## Films with (010) faces compared by density of states near the Fermi level, work function and surface energy

The following table gathers the density of states near the Fermi level, work function and surface energy of 15 films with (010) faces. All values come from calculations with LDA, carried out in Quantum ESPRESSO.

| crystal | crystal structure | film | DOS within 0.2 eV of the Fermi level (states/eV per atom) | work function (eV) | surface energy (J/m²) |
|---|---|---|---|---|---|
| VRuO4(010) | P2_1/c | 4.7 Å | 0.683 | 5.820 | 1.395 |
| WP2(010) | Cmc2_1 | 5.5 Å | 0.817 | 5.221 | 1.788 |
| PdS2(010) | Pbca | 8.4 Å | 0.339 | 5.169 | 0.809 |
| FeNiB2(010) | Amm2 | 8.4 Å | 0.601 | 5.152 | 3.545 |
| PdPtSi2(010) | Pmn2_1 | 16.6 Å | 0.372 | 5.144 | 1.932 |
| CoNiSi2(010) | Pmn2_1 | 10.3 Å | 0.683 | 5.135 | 3.103 |
| TaV2W3(010) | Cmmm | 8.9 Å | 0.824 | 5.050 | 3.168 |
| W3Mo(010) | Cmmm | 8.9 Å | 0.715 | 5.021 | 3.532 |
| MnCoSi(010) | Pnma | 5.3 Å | 0.827 | 5.002 | 2.992 |
| TiTaSi4(010) | P2_1/m | 7.1 Å | 0.411 | 4.577 | 1.753 |
| Ta2VCN2(010) | Amm2 | 8.9 Å | 0.748 | 4.494 | 3.954 |
| TiSi(010) | Pnma | 5.4 Å | 0.623 | 4.338 | 2.312 |
| ZnAg3(010) | C2/m | 4.3 Å | 0.287 | 4.307 | 1.347 |
| KYAl8(010) | C2/m | 8.6 Å | 0.419 | 3.997 | 0.943 |
| HfTiN2(010) | C2/m | 4.6 Å | 0.647 | 3.752 | 3.363 |

Comparing the density of states near the Fermi level with the work function, we find no clear pattern connecting the two for these crystals.